### Defect formation energy, maximum gap near the Fermi level and maximum atomic spin moment, calculated for point defects in crystals that contain zirconium

For each of 10 point defects in crystals that contain zirconium, the table gives the defect formation energy, maximum gap near the Fermi level and maximum atomic spin moment as calculated with PBEsol in SIESTA.

```
crystal	crystal structure	defect	defect formation energy (eV)	max. gap near the Fermi level (eV)	max. spin moment of an atom (μB)
Li2ZrF6	P-31m	Cu interstitial, cell of 28 atoms	5.1	2.0	0.25
ZrHfO4	P2_1/c	Zr vacancy, cell of 35 atoms	17.3	3.6	0.50
ZrTiO4	I4_1/a	H interstitial, cell of 25 atoms	1.5	3.1	0.35
ZrO2	P2_1/c	Zr vacancy, cell of 23 atoms	16.7	3.2	0.76
Ba3ZrSnO7	I4mm	Ba vacancy (site 1 of 3), cell of 23 atoms	9.0	2.5	0.28
Ba3ZrHf2O9	P4/mmm	Hf vacancy, cell of 29 atoms	17.1	2.8	0.53
Zr2HfSiO8	I-4	Zr vacancy (4-fold site), cell of 23 atoms	16.5	3.6	0.65
Zr2SiGeO8	I-4	Zr vacancy (site 2 of 2), cell of 23 atoms	17.1	3.1	0.84
ZrHfSO3	Pmm2	Zr interstitial, cell of 25 atoms	0.2	1.2	0.00
ZrHfSi2O8	I-4m2	Si vacancy (site 1 of 2), cell of 35 atoms	14.8	3.7	0.81
```

The Zr vacancy in Zr2SiGeO8 has the largest maximum atomic spin moment (0.84 μB), while the Zr interstitial in ZrHfSO3 has the smallest maximum atomic spin moment (0.00 μB). As a tendency, a larger maximum atomic spin moment goes with a larger maximum gap near the Fermi level. For the Zr vacancy in Zr2SiGeO8 and the Zr vacancy in ZrHfO4 the order is different: the Zr vacancy in Zr2SiGeO8 has the larger maximum atomic spin moment (0.84 μB versus 0.50 μB), while its maximum gap near the Fermi level (3.1 eV) is smaller than that of the Zr vacancy in ZrHfO4 (3.6 eV). The mean maximum atomic spin moment is 0.77 μB over the 3 crystals that contain silicon and 0.38 μB over the remainder. All defects are neutral. Their energies refer to atoms exchanged with the pure elements.